**Data set of point defects in crystals that contain tellurium: maximum gap near the Fermi level and substitution energy**

Each row of the table is one of 17 point defects in crystals that contain tellurium, and the columns give its maximum gap near the Fermi level and substitution energy. The numbers were calculated in VASP with r2SCAN+rVV10.

```
crystal,crystal structure,defect,max. gap near the Fermi level (eV),substitution energy (eV)
Mo4Te5Se3,Pm,"Br-doped, cell of 24 atoms",0.56,0.8
Bi3SbTe5Se,Cm,"Hg-doped, cell of 40 atoms",0.64,0.5
Ge4SnTe4Se,R3m,"I-doped, cell of 30 atoms",0.46,0.5
W2Mo2Te5Se2S,Cm,"P-doped, cell of 24 atoms",0.43,0.3
GeSb2Te3S,R3m,"Bi-doped, cell of 28 atoms",0.31,0.2
SiBi4Te7,P-3m1,"Sn-doped, cell of 48 atoms",0.51,0.2
BiSb5Te6Se3,Cm,"Zn-doped, cell of 30 atoms",0.47,0.1
WMoTe4,Cm,"Cr-doped, cell of 36 atoms",0.42,0.0
Bi4Sb2Te9,C2/m,"Sn-doped, cell of 30 atoms",0.38,-0.1
GeBi2Te4,R-3m,"S-doped, cell of 28 atoms",0.84,-0.1
GeSb2Te4,R3m,"Tl-doped, cell of 28 atoms",0.20,-0.2
GeSnBi4Te8,C2/m,"Br-doped, cell of 28 atoms",0.69,-0.2
GeAs2Te4,R-3m,"Br-doped, cell of 28 atoms",0.38,-0.2
MoTe2,P6_3/mmc,"Ti-doped, cell of 24 atoms",0.57,-0.6
Bi4Sb2Te8S,C2/m,"Mg-doped, cell of 30 atoms",0.66,-1.2
WMo2Te4Se2,P3m1,"S-doped, cell of 63 atoms",0.70,-1.2
GeSb4Te7,P-3m1,"Mg-doped, cell of 48 atoms",0.42,-1.5
```

Sorting by maximum gap near the Fermi level does not put the crystals in any recognisable order of substitution energy. The maximum gap near the Fermi level is almost the same for Br-doped Mo4Te5Se3 (0.56 eV) and Ti-doped MoTe2 (0.57 eV), yet the substitution energy differs clearly, 0.8 eV against -0.6 eV. The highest substitution energy here is that of Br-doped Mo4Te5Se3, 0.8 eV, and the lowest is that of Mg-doped GeSb4Te7, -1.5 eV. All defects are neutral, and their energies refer to atoms exchanged with the pure elements.